**Oxygen-doped crystals that contain nitrogen: density of states near the Fermi level, change in volume per atom and substitution energy**

This table records the density of states near the Fermi level, change in volume per atom and substitution energy calculated for 12 oxygen-doped crystals that contain nitrogen. The unnamed code was used with PBE throughout.

| crystal | crystal structure | defect | DOS within 0.4 eV of the Fermi level (states/eV per atom) | change in volume (%) | substitution energy (eV) |
|---|---|---|---|---|---|
| AlW2N | P6_3/mmc | O-doped, cell of 32 atoms | 0.6 | 0.225 | -0.54 |
| Zr3CN | R3c | O-doped, cell of 30 atoms | 0.6 | -0.551 | -3.84 |
| Zr6CN3 | R3 | O-doped, cell of 40 atoms | 0.5 | -0.012 | -1.98 |
| Mn2NF | R-3m | O-doped, cell of 28 atoms | 0.5 | 1.246 | -0.30 |
| TaW2Mo2N5 | P3m1 | O-doped, cell of 40 atoms | 0.5 | 0.930 | -0.50 |
| CrMo7N8 | Cm | O-doped, cell of 32 atoms | 0.4 | 0.500 | -1.38 |
| ZrNbN2 | P-6m2 | O-doped, cell of 36 atoms | 0.4 | 0.181 | -1.29 |
| NbMo3C2N2 | P3m1 | O-doped, +1.2% biaxial strain in the (0001) plane, cell of 32 atoms | 0.3 | 0.189 | -0.91 |
| Zr4HfC2N3 | Cm | O-doped, cell of 30 atoms | 0.3 | -0.302 | -2.99 |
| In2AsN | R3m | O-doped, −2% biaxial strain in the (0001) plane, cell of 28 atoms | 0.2 | 0.208 | -2.37 |
| Hf5C3N2 | R-3m | O-doped, cell of 30 atoms | 0.2 | -0.263 | -3.19 |
| La2PN | R-3m | O-doped, +1% biaxial strain in the (0001) plane, cell of 28 atoms | 0.1 | -0.426 | -3.67 |

In most cases, a larger change in volume per atom went with a higher substitution energy. One counterexample was O-doped CrMo7N8, whose change in volume per atom of 0.500 % was larger than that of O-doped NbMo3C2N2, at 0.189 %. Its substitution energy, -1.38 eV, was nevertheless lower than the -0.91 eV found for O-doped NbMo3C2N2. Of the crystals in the table, 5 contain carbon. Their change in volume per atom averaged -0.188 %, whereas the others averaged 0.409 %. Energies of the defects, all neutral, were given for atoms exchanged with the pure elements.